So far, 10 crystals that contain gallium have been calculated with LDA+SOC in GPAW 26.7.0, and their minimum direct gaps are listed in the table. Before these calculations, all structures were relaxed with PBEsol. The mean atomic mass is not a calculated result but follows from the formula.

| crystal | structure | mean atomic mass (u) | minimum direct gap (eV) |
|---|---|---|---|
| Al2GaSb3 | P3m1 | 81.49 | 0.164 |
| Ga4As3P | Amm2 | 66.83 | 0.520 |
| Al2GaAs3 | P3m1 | 58.08 | 0.866 |
| LiGaTe2 | I-42d | 82.97 | 1.358 |
| Al2GaAsP2 | Cm | 43.43 | 1.565 |
| GaP | zinc blende | 50.35 | 1.727 |
| AlGa2P3 | P3m1 | 43.23 | 1.798 |
| Al2GaP3 | P3m1 | 36.10 | 1.946 |
| GaN | wurtzite | 41.87 | 2.084 |
| AlGa2N3 | P3m1 | 34.74 | 2.490 |

Ranked by minimum direct gap, AlGa2N3 stands at the top with 2.490 eV and Al2GaSb3 at the bottom with 0.164 eV. As a rule, a higher mean atomic mass goes along with a smaller minimum direct gap in this table.

The trend does not hold for LiGaTe2 and Ga4As3P. Although LiGaTe2 has the higher mean atomic mass (82.97 u against 66.83 u), its minimum direct gap is larger: 1.358 eV against 0.520 eV. Along Al2GaP3 1.946 eV, Al2GaAs3 0.866 eV, Al2GaSb3 0.164 eV, one element is replaced by the next one down its group, and the minimum direct gap goes down at each step.